For each of the 12 films with (010) faces below, the ionisation energy and minimum direct gap were calculated with HSE06, using VASP. The geometries come from an earlier relaxation with LDA.

| crystal | crystal structure | film | ionisation energy (eV) | minimum direct gap (eV) |
|---|---|---|---|---|
| BaZn2As2(010) | Pnma | 8.4 Å | 4.008 | 1.473 |
| In3As2P(010) | Imm2 | 12.7 Å | 5.316 | 1.591 |
| BiSeI(010) | Pnma | 4.2 Å | 6.579 | 2.703 |
| NbAlO4(010) | Cmmm | 9.7 Å | 8.121 | 2.894 |
| SiSe2O6(010) | P2_1/c | 6.5 Å | 7.864 | 3.799 |
| ScInCu2O4(010) | C2/m | 8.1 Å | 4.947 | 1.948 |
| AlIn2As2P(010) | Cm | 4.1 Å | 5.788 | 2.522 |
| Bi3SbTe5Se(010) | Cm | 8.6 Å | 4.937 | 0.910 |
| Sb4Te3S3(010) | C2/m | 8.1 Å | 5.208 | 1.328 |
| Os2P2NCl(010) | Pc | 5.6 Å | 5.431 | 1.253 |
| TiO2(010) | Pnma | 5.5 Å | 8.938 | 5.228 |
| KNO3(010) | Pnma | 7.9 Å | 7.540 | 4.481 |

The minimum direct gap and the ionisation energy tend to go up and down together across the table. Compare Os2P2NCl(010) and ScInCu2O4(010): the ionisation energy is higher for Os2P2NCl(010) (5.431 eV as opposed to 4.947 eV), yet the minimum direct gap of Os2P2NCl(010) is smaller, at 1.253 eV against 1.948 eV. Of the crystals listed, TiO2(010) has the highest ionisation energy (8.938 eV) and BaZn2As2(010) the lowest (4.008 eV).